**Data set of elastic constant C12, Young's modulus, volume per atom and elastic constant C33 for crystals of space group P4/mmm that contain carbon**

Here you will find calculated values of the elastic constant C12, Young's modulus, volume per atom and elastic constant C33 for 12 crystals of space group P4/mmm that contain carbon. The calculations were done with r2SCAN in the unnamed plane-wave code.

| crystal | C12 (GPa) | Young's modulus (GPa) | volume per atom (Å³) | C33 (GPa) |
|---|---|---|---|---|
| TaWC2 | 275 | 538.0 | 10.732 | 754.79 |
| TaNbV2C4 | 202 | 528.9 | 10.200 | 670.44 |
| HfTaNb2C4 | 128 | 521.8 | 11.477 | 648.59 |
| HfNbCN | 214 | 464.2 | 11.462 | 564.87 |
| Ta2SiC | 196 | 319.1 | 13.979 | 487.13 |
| HfTiPC | 122 | 300.6 | 14.310 | 462.30 |
| Nb2SiC | 173 | 299.1 | 14.115 | 444.04 |
| HfTiAsC | 119 | 265.1 | 15.362 | 442.36 |
| V2SiC | 174 | 253.9 | 11.646 | 409.00 |
| MgTiCo6C2 | 136 | 281.7 | 10.354 | 402.42 |
| Hf2SiC | 123 | 260.1 | 15.764 | 354.34 |
| ZrHfSiC | 124 | 244.5 | 16.071 | 332.31 |

Looking at the elastic constant C33 and the Young's modulus side by side, the two tend to rise together. Not every pair follows the trend. HfTiAsC, whose elastic constant C33 is higher than that of MgTiCo6C2 (442.36 GPa versus 402.42 GPa), has a Young's modulus of 265.1 GPa, which is lower than the 281.7 GPa found for MgTiCo6C2. The highest elastic constant C33 in the table belongs to TaWC2, at 754.79 GPa. The lowest belongs to ZrHfSiC, at 332.31 GPa. Averaged over the 4 crystals that contain tantalum, the elastic constant C33 is 640.24 GPa. For the remaining crystals the mean is 426.45 GPa. The series V2SiC 409.00 GPa, Nb2SiC 444.04 GPa, Ta2SiC 487.13 GPa replaces one element by the next heavier member of its group each time. The elastic constant C33 increases at each step.